Computed band gaps of selected crystals of three elements

The following entries cover 16 crystals of three elements. Their band gaps are calculated values, obtained with PBE0@PBE in GPAW 26.7.0. The crystal structures had previously been relaxed with r2SCAN+D3(BJ). The mean atomic mass is not a calculated result but follows directly from the formula.

| crystal | structure | mean atomic mass (u) | band gap (eV) |
|---|---|---|---|
| AlHO2 | Cmc2_1 | 15 | 8.2 |
| H2SeO3 | P1 | 21 | 6.8 |
| Hg2SO4 | P2/c | 71 | 3.9 |
| In2Ge4O11 | P-1 | 41 | 3.6 |
| Ge2CO2 | I-4m2 | 38 | 3.6 |
| SbSI | Pnma | 94 | 3.0 |
| Ag2IBr | P6_3mc | 106 | 2.9 |
| Ga2SeS | R3m | 63 | 2.7 |
| TaI2Cl2 | Immm | 101 | 2.6 |
| NbI2Cl2 | Immm | 84 | 2.5 |
| Ga2TeSe | Cm | 87 | 2.4 |
| W2MoS6 | P3m1 | 73 | 2.1 |
| Sn3Se5S | P31m | 87 | 2.1 |
| Hf3Se5S | P31m | 107 | 2.0 |
| Zr2Se3S | Cm | 75 | 1.9 |
| ZrHf4Se10 | C2/m | 106 | 1.9 |

On the whole, the band gap is smaller where the mean atomic mass is higher. Compared with Zr2Se3S, Ag2IBr has the higher mean atomic mass (106 u against 75 u) and yet the larger band gap (2.9 eV against 1.9 eV). A mean band gap of 5.2 eV is found for the 5 crystals that contain oxygen, and one of 2.4 eV for the remainder.